For 11 crystals that contain lead, the volume per atom and density were calculated with MACE-MPA-0, using MACE 0.3.16, and the results are collected in the following table. The column of mean atomic masses was derived from the formulas, not from the calculations.

| crystal | structure | mean atomic mass (u) | volume per atom (Å³) | density (g/cm³) |
|---|---|---|---|---|
| HgPbS2 | P3m1 | 118.0 | 31.7 | 6.2 |
| SnPb2TeSe2 | Immm | 136.4 | 31.1 | 7.3 |
| TiPbS3 | Amm2 | 70.2 | 23.2 | 5.0 |
| NiPbC | half-Heusler | 92.6 | 15.8 | 9.8 |
| NaLaPb2O6 | P4/mmm | 67.2 | 15.3 | 7.3 |
| LiPb2BiO6 | R3 | 72.6 | 14.4 | 8.4 |
| BaTi2PbO6 | Pmm2 | 53.6 | 14.1 | 6.3 |
| Ta2PbAs2O9 | I4/mmm | 61.6 | 13.5 | 7.6 |
| NdTaZnPbO6 | F-43m | 69.4 | 13.2 | 8.7 |
| SiPb3O8 | Cmmm | 64.8 | 12.8 | 8.4 |
| HfTi2PbO6 | P4/mmm | 57.7 | 11.9 | 8.0 |

A tendency can be seen in the table: where the volume per atom is larger, the mean atomic mass is usually higher too. If BaTi2PbO6 is compared with SiPb3O8, the tendency is seen to be reversed. The volume per atom of BaTi2PbO6 (14.1 Å³) is larger than that of SiPb3O8 (12.8 Å³), whereas its mean atomic mass (53.6 u) is lower than that of SiPb3O8 (64.8 u). The largest volume per atom in the table is found for HgPbS2, at 31.7 Å³, and the smallest volume per atom for HfTi2PbO6, at 11.9 Å³.